For 6 crystals that contain indium, the minimum optical phonon frequency, c-axis lattice thermal conductivity at 300 K and formation energy given here come from r2SCAN calculations run in the unnamed plane-wave code.

```
crystal       structure  min. optical phonon at Γ (cm⁻¹)  c-axis lattice thermal conductivity at 300 K (W/(m K))  formation energy (eV/atom)
Ga5InN6            P3m1                            62.87                                                      50                       −0.51
Al2GaIn2N5          R3m                            61.40                                                      29                       −0.70
AlGa2In2As5         R3m                            36.17                                                      12                       −0.43
ScGaIn2O6         P-6m2                            80.46                                                      11                       −2.36
Ga2In4Sb3As3       P3m1                            26.03                                                       9                       −0.27
YSc3InN5            R3m                            90.94                                                       8                       −1.65
```

A higher formation energy generally goes with a lower minimum optical phonon frequency across these crystals. Ga5InN6 and Al2GaIn2N5 go against this tendency: Ga5InN6 has the higher formation energy (−0.51 eV/atom against −0.70 eV/atom), yet its minimum optical phonon frequency is higher (62.87 cm⁻¹ against 61.40 cm⁻¹). Among these crystals, the highest formation energy belongs to Ga2In4Sb3As3 and the lowest formation energy to ScGaIn2O6.